Films with (11-20) faces that contain carbon: surface energy, density of states near the Fermi level and work function

Here we look at 13 films with (11-20) faces that contain carbon. Their surface energy, density of states near the Fermi level and work function were calculated with PBE, using SIESTA, and are given in the table.

```
crystal            crystal structure   film  surface energy (J/m²)  DOS within 0.2 eV of the Fermi level (states/eV per atom)  work function (eV)
SnGeSiC(11-20)                   R3m  5.7 Å                   1.11                                                       0.46               4.658
Ge3C(11-20)                      R3m  5.5 Å                   0.66                                                       0.45               4.513
Si4Ge2SnC3(11-20)                R3m  5.3 Å                   0.81                                                       0.22               4.363
TaWCO(11-20)                    P3m1  7.6 Å                   1.16                                                       0.43               4.120
TaNbCN(11-20)                   P3m1  6.0 Å                   2.86                                                       0.64               3.736
TaMoCN(11-20)                   P3m1  5.9 Å                   2.52                                                       0.41               3.647
Nb3CN2(11-20)                  P-6m2  9.0 Å                   2.86                                                       0.51               3.579
HfMoCN(11-20)                   P3m1  6.0 Å                   2.64                                                       0.59               3.544
ZrNb3C4(11-20)                  R-3m  4.8 Å                   3.28                                                       0.60               3.485
TiTaAlC(11-20)                P6_3mc  4.6 Å                   2.74                                                       0.62               3.417
HfNbC2(11-20)                  P-6m2  4.8 Å                   3.37                                                       0.67               3.258
HfTi3CN3(11-20)                  R3m  4.6 Å                   3.11                                                       0.42               3.070
TiMoC(11-20)                    P3m1  6.0 Å                   3.15                                                       0.88               3.065
```

Most of the time, the crystals whose surface energy is higher are also the ones whose density of states near the Fermi level is higher. This does not hold for HfTi3CN3(11-20) and HfMoCN(11-20), though: the surface energy of HfTi3CN3(11-20) is higher (3.11 J/m² compared with 2.64 J/m²), yet its density of states near the Fermi level is lower than that of HfMoCN(11-20) (0.42 states/eV per atom compared with 0.59 states/eV per atom).